Distance to the site's neighbours and change in volume per atom of point defects in crystals that contain phosphorus

The table lists the distance to the site's neighbours and change in volume per atom of 19 point defects in crystals that contain phosphorus. All values were calculated with r2SCAN in the unnamed plane-wave code.

| crystal | crystal structure | defect | mean distance to neighbours (Å) | change in volume (%) |
|---|---|---|---|---|
| Al2In2BiP3 | Pm | Si-doped, cell of 32 atoms | 2.48 | -2.1 |
| Sc2BiP | P6_3/mmc | As-doped, cell of 32 atoms | 2.83 | -1.4 |
| Al7As5P2 | R3m | S-doped, cell of 42 atoms | 2.45 | -0.7 |
| In3Sb2P | P3m1 | Hg-doped, cell of 24 atoms | 2.77 | -0.6 |
| In2SbP | R3m | 7.14% Cd | 2.70 | -0.6 |
| YAlAsP | Pmm2 | S-doped, cell of 32 atoms | 2.61 | -0.4 |
| SrPt3P | P4/nmm | Pd-doped, cell of 30 atoms | 2.41 | 0.2 |
| AlIn3P3N | Amm2 | 16.7% Ge | 2.32 | 0.2 |
| In7As5P2 | R3m | 20% Ge | 2.68 | 0.3 |
| Ca3Au3Sb2P | P-6 | 8.33% S | 3.05 | 0.4 |
| MoP | WC type | Pt-doped, cell of 36 atoms | 2.51 | 0.6 |
| BaPtP | P2_13 | As-doped, cell of 48 atoms | 2.51 | 0.6 |
| TaP | I4_1md | Hf-doped, cell of 36 atoms | 2.57 | 0.6 |
| SrCaZn4P4 | C2/m | Ag-doped, cell of 30 atoms | 2.54 | 0.6 |
| CdP2 | Pna2_1 | In-doped, cell of 24 atoms | 2.61 | 0.8 |
| AlGa2In2P5 | Cm | Se-doped, cell of 30 atoms | 2.57 | 1.3 |
| AlGaInP3 | P3m1 | Hg-doped, cell of 24 atoms | 2.53 | 1.4 |
| FePS | P2_1/c | 25% Si | 2.30 | 1.9 |
| In5As4P | I-4 | 8.33% Te | 2.90 | 2.7 |

At 2.7 %, the change in volume per atom of In5As4P with 8.33% Te is the largest in the set. At -2.1 %, that of Si-doped Al2In2BiP3 is the smallest. Within this table, the distance to the site's neighbours and the change in volume per atom show no evident correlation. The distance to the site's neighbours is almost identical for Si-doped Al2In2BiP3 (2.48 Å) and Pt-doped MoP (2.51 Å). The change in volume per atom, by contrast, is -2.1 % for Si-doped Al2In2BiP3 and 0.6 % for Pt-doped MoP.